**Films with (001) faces, calculated mean nearest-neighbour distance and surface energy**

9 films with (001) faces. Columns: mean nearest-neighbour distance and surface energy. Values calculated with PET-OMAD-S, run in UPET.

| crystal | crystal structure | film | mean nearest-neighbour distance (Å) | surface energy (J/m²) |
|---|---|---|---|---|
| NbIrSi(001) | Pnma | 14.5 Å | 2.4745 | 2.9 |
| Ti2O3(001) | Pnma | 8.2 Å | 1.9347 | 2.0 |
| Ir(001) | fcc | 7.7 Å | 2.6357 | 3.1 |
| CaWO4(001) | I4_1/a | 8.6 Å | 1.8879 | 0.5 |
| Sc2AlN3(001) | I4/mmm | 13.0 Å | 2.0626 | 1.1 |
| ZnO(001) | rock salt | 19.2 Å | 2.1213 | 0.7 |
| InTe(001) | rock salt | 15.7 Å | 3.0370 | 0.2 |
| HfC(001) | rock salt | 11.6 Å | 2.2565 | 1.9 |
| Al2Cu(001) | C2/m | 13.5 Å | 2.5735 | 0.8 |

No clear relation between mean nearest-neighbour distance and surface energy in this table. The highest surface energy belongs to Ir(001) (3.1 J/m²) and the lowest to InTe(001) (0.2 J/m²).